We calculated the density and volume per atom of 17 crystals that contain mercury. The method was PBEsol, and the program was VASP. The mean atomic mass in the table comes from the formula alone. No calculation was needed for it.

```
crystal       structure  density (g/cm³)  volume per atom (Å³)  mean atomic mass (u)
Cd4HgTe2Se3          Cm              6.2                 30.65                 114.2
Au2HgSnTe2S2       Fmm2              7.7                 27.87                 129.1
Hg2SeS               Cc              7.8                 27.24                 128.1
ZnHgSnSe4           I-4              6.2                 26.81                 100.1
HgS            P6_3/mmc              7.7                 24.99                 116.3
CdHgAs4            F222              6.8                 24.94                 102.1
Mg2In2HgBi           Pm              7.8                 24.41                 114.6
Hg3Sn              C2/m             12.3                 24.36                 180.1
HgGeSe2          Pmn2_1              7.6                 23.52                 107.8
Hg4SiPbP4          Amm2              8.3                 23.27                 116.2
Lu4MgHgS8         F-43m              6.0                 23.26                  84.4
CdHg2            P6/mmm             12.4                 22.97                 171.2
ZnHgS2           Pmc2_1              6.2                 22.13                  82.5
Cu2HgGeS4           I-4              5.6                 19.58                  66.1
Cu2HgGeS4         I-42m              5.6                 19.50                  66.1
MgHgO2            P-4m2              7.4                 14.48                  64.2
Mg5HgO6            Cmmm              5.5                 10.49                  34.8
```

Crystals with a higher mean atomic mass tend to have a larger volume per atom. The trend is not strict. An example against the trend is CdHg2. Its mean atomic mass of 171.2 u exceeds the 100.1 u of ZnHgSnSe4. Its volume per atom of 22.97 Å³ is nonetheless smaller than that of ZnHgSnSe4, which is 26.81 Å³. The mean volume per atom is 18.16 Å³ for the 4 crystals that contain magnesium. It is 24.45 Å³ for all other crystals listed. The volume per atom of Cd4HgTe2Se3 is the largest in this set, at 30.65 Å³. At the other end, Mg5HgO6 has a volume per atom of 10.49 Å³.